The table lists the minimum direct gap and effective electron mass of 14 crystals that contain oxygen, calculated with PBEsol in Quantum ESPRESSO.

```
crystal	minimum direct gap (eV)	electron mass (mₑ)
Nb2Pb2O7 (Fd-3m)	1.1	0.9
Na2TeH2O (Pm)	1.5	0.4
HfSiGePbO8 (P2)	1.6	0.3
Ti4SN4O (Cm)	2.1	1.0
KLiI2O8 (R-3m)	2.1	0.5
Ba4ZrTiSn2O12 (I4/mmm)	2.2	0.3
Ba2SrTi3O9 (P4mm)	2.2	0.6
SnSiO4 (I4_1/amd)	2.3	0.3
ZrGeO4 (Pmma)	2.6	0.4
SrGa2O4 (Cc)	2.9	0.4
BaSrZr2O6 (Pmm2)	3.5	0.6
NaZnSiHO4 (P2_12_12_1)	3.5	0.4
KLaZr2O6 (I-42m)	3.7	3.2
Li7SbO6 (R3)	3.8	0.7
```

At 3.8 eV, the minimum direct gap of Li7SbO6 is the largest. At 1.1 eV, that of Nb2Pb2O7 is the smallest. Here the minimum direct gap does not follow the effective electron mass in any clear pattern.